**Results for point defects in crystals that contain tin: maximum atomic spin moment and gap between filled and empty levels**

The table lists the maximum atomic spin moment and gap between filled and empty levels of 8 point defects in crystals that contain tin, calculated with PBE in SIESTA. All structures had previously been relaxed with r2SCAN.

```
crystal    crystal structure                                      defect  max. spin moment of an atom (μB)  gap between filled and empty levels (eV)
Au2SnS3                   Cc  Au vacancy (site 2 of 2), cell of 35 atoms                             0.348                                     0.102
PtSn3SeS7                R3m                  As-doped, cell of 48 atoms                             0.479                                     0.086
ZrSn3S8                 R-3m                   P-doped, cell of 24 atoms                             0.482                                     0.054
Cu2ZnSnS4                I-4                   V-doped, cell of 32 atoms                             1.363                                     0.022
Mg2Sn3O8              P6_3mc                  Au-doped, cell of 26 atoms                             0.527                                     0.000
Cd2SnO4               spinel                Cd vacancy, cell of 27 atoms                             0.214                                     0.000
ZnSnO3                   R3c                  Al-doped, cell of 40 atoms                             0.087                                     0.000
HfSn3O8                 Pmmm  Sn vacancy (site 3 of 3), cell of 23 atoms                             0.571                                     0.000
```

The 4 crystals that contain sulfur have a mean gap between filled and empty levels of 0.066 eV, against 0.000 eV for the others. The data give no clear connection between maximum atomic spin moment and gap between filled and empty levels.